## Properties of crystals that contain iron: volume per atom, bulk modulus and shear modulus

The table lists the volume per atom, bulk modulus and shear modulus of 12 crystals that contain iron, as calculated with MACE-MPA-0 in MACE.

<table>
<tr><th>crystal</th><th>volume per atom (Å³)</th><th>bulk modulus (GPa)</th><th>shear modulus (GPa)</th></tr>
<tr><td>FeWSi2 (Amm2)</td><td>13.005</td><td>176</td><td>60.2</td></tr>
<tr><td>MnFe2Ni2Pt3 (Pmmm)</td><td>13.499</td><td>184</td><td>89.3</td></tr>
<tr><td>Fe3Co3Ni2Pd (P31m)</td><td>11.912</td><td>166</td><td>65.7</td></tr>
<tr><td>YHfFe2Co2 (Imm2)</td><td>14.891</td><td>125</td><td>43.2</td></tr>
<tr><td>Al2FeCo3 (P-3m1)</td><td>11.672</td><td>192</td><td>100.3</td></tr>
<tr><td>Fe2NiCu (P3m1)</td><td>11.848</td><td>141</td><td>47.5</td></tr>
<tr><td>Fe2Co2Ni7Cu (P-4m2)</td><td>11.193</td><td>194</td><td>96.3</td></tr>
<tr><td>TiFeNiRe (P4mm)</td><td>13.071</td><td>182</td><td>45.8</td></tr>
<tr><td>Fe3CoNi3 (Imm2)</td><td>11.426</td><td>170</td><td>68.2</td></tr>
<tr><td>GaFeO3 (R32)</td><td>10.335</td><td>138</td><td>66.2</td></tr>
<tr><td>Fe3Ni3Pt2 (P4mm)</td><td>12.748</td><td>197</td><td>83.8</td></tr>
<tr><td>Fe2Co3Pt2 (I4/mmm)</td><td>12.833</td><td>195</td><td>86.0</td></tr>
</table>

At the top of the range in shear modulus stands Al2FeCo3 with 100.3 GPa. At the bottom stands YHfFe2Co2 with 43.2 GPa. In general, the shear modulus is higher where the bulk modulus is higher. An exception is seen for TiFeNiRe and GaFeO3: TiFeNiRe has the higher bulk modulus of the two (182 GPa against 138 GPa), yet its shear modulus is lower (45.8 GPa against 66.2 GPa). The 3 crystals that contain platinum have a mean shear modulus of 86.4 GPa, against 65.9 GPa for the remaining crystals.